### Results for crystals with the cubic Laves structure: density and lattice parameter a

Calculated values of density and lattice parameter a follow for 12 crystals with the cubic Laves structure. Method: PET-OMat-S. Program: UPET 0.3.1.

```
crystal  density (g/cm³)   a (Å)
CaRh2               7.56  7.5602
CaAl2               2.42  8.0172
LaNi2               8.60  7.3426
GdRh2              11.11  7.5729
HfMo2              11.36  7.5672
CaGa2               4.67  7.9914
SrLi2               1.74  9.1841
LaMg2               3.68  8.7823
GdRu2              11.00  7.5708
CaIn2               5.32  8.7679
LuRh2              12.18  7.4610
LiPt2              12.84  7.4347
```

A larger lattice parameter a tends to go with a lower density, though not in every case. One exception: GdRh2 has a larger lattice parameter a than CaRh2, 7.5729 Å against 7.5602 Å, but a higher density, 11.11 g/cm³ against 7.56 g/cm³.